The workflow computed minimum direct gaps for 12 crystals with the cubic perovskite structure that contain oxygen. It used AM05 as the method and Elk 10.4.9 as the program. The results are collected in the following table. Structure relaxation was done in a separate step with PBEsol. The mean atomic mass is fixed by the composition. The calculations play no part in it.

\begin{tabular}{lrr}
\hline
crystal & mean atomic mass (u) & minimum direct gap (eV) \\
\hline
NaTaO3 & 50.39 & 3.003 \\
TiSnO3 & 42.91 & 1.030 \\
LaAlO3 & 42.78 & 3.590 \\
MgTiO3 & 24.03 & 2.343 \\
SrTiO3 & 36.70 & 2.179 \\
NaNbO3 & 32.78 & 2.401 \\
PbTiO3 & 60.61 & 1.566 \\
BaTiO3 & 46.64 & 1.886 \\
TaAgO3 & 67.36 & 2.197 \\
LiTaO3 & 47.18 & 3.083 \\
CaTiO3 & 27.19 & 2.317 \\
KTaO3 & 53.61 & 2.743 \\
\hline
\end{tabular}

The minimum direct gap ranges from 1.030 eV for TiSnO3 to 3.590 eV for LaAlO3. The minimum direct gap does not follow the mean atomic mass in any clear way here.